**A look at mean nearest-neighbour distance and minimum direct gap across single layers that contain chlorine**

So what's in the table: 10 single layers that contain chlorine, with mean nearest-neighbour distance and minimum direct gap for each, worked out using PBEsol in GPAW 26.7.0.

```
crystal     mean nearest-neighbour distance (Å)  minimum direct gap (eV)
Zr4BrN4Cl3                                 2.29                    1.786
YCl3                                       2.62                    5.047
Ti4BrN4Cl3                                 2.15                    0.538
Sn4BrN4Cl3                                 2.29                    1.624
HfTiN2Cl2                                  2.25                    1.895
NbSeSCl2                                   2.38                    1.443
ZnCl2                                      2.45                    4.635
Hf4BrN4Cl3                                 2.28                    2.044
Zr2As2BrCl                                 2.65                    1.162
In2PICl2                                   2.64                    0.152
```

The largest minimum direct gap in the table belongs to YCl3, at 5.047 eV, and the smallest to In2PICl2, at 0.152 eV. If you try to line up mean nearest-neighbour distance against minimum direct gap here, no pattern really shows up.